## Computed density, shear modulus and elastic constant C11 of crystals that contain actinium

This entry collects density, shear modulus and elastic constant C11 of 9 crystals that contain actinium, each obtained with PET-OMat-S in UPET 0.3.1.

```
crystal     structure  density (g/cm³)  shear modulus (GPa)  C11 (GPa)
Ac4MgHgGe2       R-3m            8.386                   13       62.0
Ac4CuHgGe2       R-3m            9.137                   16       70.7
Ac3Si        P6_3/mmc            8.596                    7       43.6
Ac2ZnGe       Heusler            8.319                   21       67.9
Ac4CdHgGe2       R-3m            9.003                   14       67.3
Ac2ZnPb       Heusler            9.014                   12       46.6
Ac2ZnHg       Heusler            9.422                   15       51.5
Ac2ZnSn       Heusler            8.193                   16       55.0
Ac3Ge        P6_3/mmc            8.914                    7       43.4
```

In Ac2ZnGe 21 GPa, Ac2ZnSn 16 GPa, Ac2ZnPb 12 GPa, one element moves down its group and the shear modulus falls throughout. The shear modulus tends to follow the elastic constant C11: a higher elastic constant C11 usually comes with a higher shear modulus. The tendency does not hold for Ac4MgHgGe2 and Ac2ZnHg. With a higher elastic constant C11 (62.0 GPa against 51.5 GPa), Ac4MgHgGe2 still has a lower shear modulus (13 GPa against 15 GPa). The mean shear modulus is 16 GPa for the 4 crystals that contain zinc and 11 GPa for all others.